Here we list 14 crystals of two elements together with their density of states near the Fermi level and Fermi velocity. The values are results of PBEsol calculations that we run in Elk. The column for mean atomic mass comes from the formula alone.

```
crystal     structure  DOS within 0.2 eV of the Fermi level (states/eV per atom)  mean Fermi velocity (×10⁵ m/s)  mean atomic mass (u)
TiCu           P4/nmm                                                      0.601                            3.92                    56
Al3Cu          I4/mmm                                                      0.343                           12.70                    36
Al2Pt    antifluorite                                                      0.390                            9.99                    83
Cu3Pt      Cu3Au type                                                      0.472                            5.10                    96
Ta2W             Fmmm                                                      0.910                            5.70                   182
AlAg            Fd-3m                                                      0.458                            8.74                    67
Hf2Ag          I4/mmm                                                      0.415                            4.71                   155
FeAg        CsCl type                                                      1.212                            2.66                    82
NiSi2        fluorite                                                      0.296                            6.58                    38
GaP         rock salt                                                      0.528                            8.38                    50
LaCd        CsCl type                                                      1.299                            3.35                   126
AlAs        rock salt                                                      0.396                            7.55                    51
BeNi        CsCl type                                                      0.470                            4.26                    34
MgTi        CsCl type                                                      0.840                            2.06                    36
```

Crystals with a higher density of states near the Fermi level mostly have a lower Fermi velocity. The tendency does not hold for GaP and Hf2Ag. With 0.528 states/eV per atom against 0.415 states/eV per atom, GaP has the higher density of states near the Fermi level, yet its Fermi velocity (8.38 ×10⁵ m/s) is higher than that of Hf2Ag (4.71 ×10⁵ m/s). On average, the density of states near the Fermi level comes to 0.397 states/eV per atom for the 4 crystals that contain aluminium and to 0.704 states/eV per atom for the rest. Of all crystals in the table, LaCd has the highest density of states near the Fermi level (1.299 states/eV per atom) and NiSi2 the lowest (0.296 states/eV per atom).